Calculated electron affinity, band gap and surface energy of films that contain tellurium

The table below lists the electron affinity, band gap and surface energy of 10 films that contain tellurium, calculated with r2SCAN in GPAW 26.7.0.

| crystal | crystal structure | film | electron affinity (eV) | band gap (eV) | surface energy (J/m²) |
|---|---|---|---|---|---|
| Pb6Te5Se(10-10) | P-3m1 | 11.7 Å | 4.069 | 0.7 | 0.37 |
| Mg5Te3Se2(100) | C2/m | 9.2 Å | 3.281 | 2.1 | 0.35 |
| InCuTe2(110) | I-42d | 6.7 Å | 4.358 | 0.6 | 0.35 |
| MgZnTe2(11-20) | P3m1 | 6.6 Å | 3.170 | 2.7 | 0.32 |
| CdHgTeS(11-20) | R3m | 6.7 Å | 3.988 | 1.6 | 0.24 |
| CdTe(11-20) | wurtzite | 11.5 Å | 3.687 | 1.9 | 0.24 |
| Ge2SnTe2Se(11-20) | P3m1 | 4.2 Å | 3.923 | 1.1 | 0.21 |
| PbTe(001) | rock salt | 12.9 Å | 3.376 | 1.4 | 0.19 |
| HgTe(110) | zinc blende | 13.8 Å | 4.450 | 0.7 | 0.16 |
| Cs2Te3(110) | Cmc2_1 | 6.9 Å | 2.726 | 1.4 | 0.14 |

Sorting the table by band gap shows the electron affinity generally decreasing, with some exceptions. CdTe(11-20) and Cs2Te3(110) go against this tendency. CdTe(11-20) has the larger band gap (1.9 eV against 1.4 eV), yet its electron affinity is larger (3.687 eV against 2.726 eV). The largest electron affinity in the table belongs to HgTe(110), at 4.450 eV, and the smallest to Cs2Te3(110), at 2.726 eV.